# Calculated ionisation energy and minimum direct gap of films with (010) faces

For 15 films with (010) faces we calculated the ionisation energy and minimum direct gap with HSE06@PBE in GPAW 26.7.0. The values are set out in the following table. The geometries used here are those obtained from an earlier relaxation with PBEsol.

| crystal | crystal structure | film | ionisation energy (eV) | minimum direct gap (eV) |
|---|---|---|---|---|
| Si5Ge(010) | Imm2 | 17.4 Å, H-capped | 4.877 | 1.4 |
| AlGaInP3(010) | Imm2 | 5.9 Å | 5.756 | 1.5 |
| AlIn2As3(010) | Imm2 | 12.6 Å | 5.298 | 1.6 |
| GeSnN2(010) | Ima2 | 7.7 Å | 5.050 | 2.5 |
| RbBSe3(010) | P2_1/c | 18.4 Å | 4.355 | 2.7 |
| AlBN2(010) | Cm | 6.8 Å | 5.448 | 3.1 |
| ZrGeO4(010) | Cmmm | 13.4 Å | 8.716 | 3.1 |
| CaC2(010) | C2/c | 8.2 Å | 6.196 | 3.4 |
| LiGaS2(010) | Pna2_1 | 7.9 Å | 7.124 | 4.0 |
| PbSO3(010) | P2_1/m | 10.6 Å | 6.916 | 4.2 |
| TeO2(010) | P2_12_12_1 | 4.9 Å | 6.719 | 4.5 |
| TaNbO5(010) | P2_1/m | 5.7 Å | 7.337 | 4.5 |
| LiLa2TaO6(010) | P2_1/c | 5.8 Å | 6.253 | 4.9 |
| SiGeO4(010) | P2_1/c | 4.3 Å | 10.039 | 5.0 |
| LaNbO4(010) | C2/c | 11.4 Å | 8.054 | 5.7 |

The largest minimum direct gap belongs to LaNbO4(010) (5.7 eV) and the smallest to Si5Ge(010) (1.4 eV). The data suggest that the ionisation energy is generally higher for crystals with a larger minimum direct gap.

This does not hold for every pair. LiLa2TaO6(010) has the larger minimum direct gap (4.9 eV against 3.1 eV for ZrGeO4(010)), yet its ionisation energy is lower: 6.253 eV against 8.716 eV. The 7 crystals that contain oxygen have a mean minimum direct gap of 4.6 eV, against 2.5 eV for the remainder.